Calculated formation energy, elastic constant C12 and density of crystals that contain cadmium

This section reports calculated formation energy, elastic constant C12 and density for 19 crystals that contain cadmium. All values were obtained with PBEsol as implemented in CP2K.

<table>
<tr><th>crystal</th><th>structure</th><th>formation energy (eV/atom)</th><th>C12 (GPa)</th><th>density (g/cm³)</th></tr>
<tr><td>TaCd3</td><td>Cu3Au type</td><td>0.28</td><td>91.56</td><td>11.218</td></tr>
<tr><td>LiCdPtSn</td><td>F-43m</td><td>−0.42</td><td>87.52</td><td>10.135</td></tr>
<tr><td>NbCd3</td><td>Cu3Au type</td><td>0.12</td><td>85.17</td><td>9.240</td></tr>
<tr><td>Li2CdPt</td><td>F-43m</td><td>−0.40</td><td>74.55</td><td>8.540</td></tr>
<tr><td>InCd3</td><td>Cu3Au type</td><td>0.03</td><td>39.60</td><td>8.388</td></tr>
<tr><td>ZrCd2</td><td>cubic Laves</td><td>−0.04</td><td>68.00</td><td>8.370</td></tr>
<tr><td>LiCdPdSn</td><td>F-43m</td><td>−0.39</td><td>74.40</td><td>8.064</td></tr>
<tr><td>CdTe2</td><td>Pa-3</td><td>−0.16</td><td>38.91</td><td>6.656</td></tr>
<tr><td>CdO</td><td>zinc blende</td><td>−1.02</td><td>100.38</td><td>6.505</td></tr>
<tr><td>CdF2</td><td>fluorite</td><td>−2.15</td><td>71.85</td><td>6.325</td></tr>
<tr><td>Cd3P2</td><td>P-3m1</td><td>0.06</td><td>69.83</td><td>6.262</td></tr>
<tr><td>Cd2SeO</td><td>P-4m2</td><td>−0.72</td><td>76.27</td><td>6.229</td></tr>
<tr><td>CdPbTe2</td><td>P3m1</td><td>−0.33</td><td>22.27</td><td>5.885</td></tr>
<tr><td>CdPbSe2</td><td>P3m1</td><td>−0.41</td><td>28.19</td><td>5.865</td></tr>
<tr><td>Ca3La3CdPb</td><td>R-3m</td><td>−0.21</td><td>19.89</td><td>5.463</td></tr>
<tr><td>Cd4TeSe2S</td><td>P3m1</td><td>−0.51</td><td>42.47</td><td>5.446</td></tr>
<tr><td>AlCd2AgSe4</td><td>I-42m</td><td>−0.56</td><td>48.88</td><td>5.272</td></tr>
<tr><td>LiAlCd2Se4</td><td>I-42m</td><td>−0.81</td><td>34.62</td><td>4.592</td></tr>
<tr><td>RbCdBr3</td><td>cubic perovskite</td><td>−1.38</td><td>15.05</td><td>4.355</td></tr>
</table>

No crystal in the table exceeds the elastic constant C12 of CdO, which is 100.38 GPa, and none falls below that of RbCdBr3, which is 15.05 GPa. As a rule, the crystals whose density is higher are also those whose elastic constant C12 is higher. The tendency is not without exceptions.

The tendency does not hold for InCd3 and Cd2SeO: with 8.388 g/cm³ the density of InCd3 is higher than the 6.229 g/cm³ of Cd2SeO, while the elastic constant C12 of InCd3, 39.60 GPa, is lower than that of Cd2SeO, 76.27 GPa. Li2CdPt and InCd3 differ little in density, with 8.540 g/cm³ and 8.388 g/cm³ respectively, but considerably in elastic constant C12, with 74.55 GPa and 39.60 GPa.